Crystals that contain oxygen: volume per atom and density

Calculated with SevenNet-0+D3(BJ) in SevenNet, the volume per atom and density of 15 crystals that contain oxygen are set out below. Mean atomic masses are taken from the formulae and do not come from the calculations.

```
crystal     structure  volume per atom (Å³)  density (g/cm³)  mean atomic mass (u)
TiSnPb2O6       Fm-3m                 13.03            8.627                    68
SnO            Pmn2_1                 17.56            6.369                    67
SrHf2SnO6        Amm2                 14.14            7.742                    66
Ba2In2O5         Ima2                 17.38            6.203                    65
ZrHfO4           C2/m                 14.87            6.209                    56
KScHf2O6         Amm2                 13.76            6.479                    54
MgIn4CdO8       F-43m                 13.66            6.286                    52
CdI2O6     P2_12_12_1                 15.48            5.508                    51
Sr2HfTiO6       Fm-3m                 12.96            6.378                    50
HfTiO4           Cmmm                 11.54            6.963                    48
HfTiO4             Pc                 10.83            7.421                    48
YNbO4            P2_1                 12.22            5.568                    41
Sc2AlGaO6          R3                 10.32            4.545                    28
ScPO4        I4_1/amd                 10.55            3.672                    23
H8C13O           P2/c                  9.15            1.487                     8
```

Where the volume per atom is larger, the mean atomic mass is generally higher too. Compare CdI2O6 with TiSnPb2O6: the volume per atom is 15.48 Å³ for CdI2O6 and 13.03 Å³ for TiSnPb2O6, so larger for CdI2O6, whereas the mean atomic mass of CdI2O6, 51 u, is lower than that of TiSnPb2O6, 68 u. Taking the 3 crystals that contain tin separately gives a mean volume per atom of 14.91 Å³, while the remaining crystals average 12.73 Å³.